## Values of band gaps for crystals of space group P3m1 that contain carbon

We calculated band gaps for 8 crystals of space group P3m1 that contain carbon. The method was WC and the program was FLEUR MaX-R8.1. The results are collected in the table below. A different method, PBEsol, was used to relax the structures first. Unlike the other columns, the mean atomic mass was not computed. It is simply read off from the formula.

\begin{tabular}{lrr}
\hline
crystal & band gap (eV) & mean atomic mass (u) \\
\hline
TaNbSi2C4 & 0.000 & 47.3 \\
TaNbCN & 0.000 & 75.0 \\
ZrHfW2C2 & 0.000 & 110.2 \\
Tl2CO & 0.000 & 109.2 \\
Si3PbC4 & 0.429 & 42.4 \\
Si3SnC4 & 1.015 & 31.4 \\
TiSi2C3 & 1.230 & 23.3 \\
Si3GeC4 & 1.901 & 25.6 \\
\hline
\end{tabular}

The band gap and the mean atomic mass tend to move in opposite directions. A crystal with a larger band gap usually has a lower mean atomic mass. The tendency does not hold everywhere. Take Si3GeC4 and TiSi2C3. The band gap of Si3GeC4 is 1.901 eV and that of TiSi2C3 is 1.230 eV, so Si3GeC4 has the larger band gap. Even so, the mean atomic mass of Si3GeC4 is higher than that of TiSi2C3, 25.6 u compared with 23.3 u. Of the crystals in the table, 5 contain silicon. These have a mean band gap of 0.915 eV. The other crystals have a mean of 0.000 eV. The series Si3GeC4 1.901 eV, Si3SnC4 1.015 eV, Si3PbC4 0.429 eV follows one element down its group. Step by step, the band gap falls.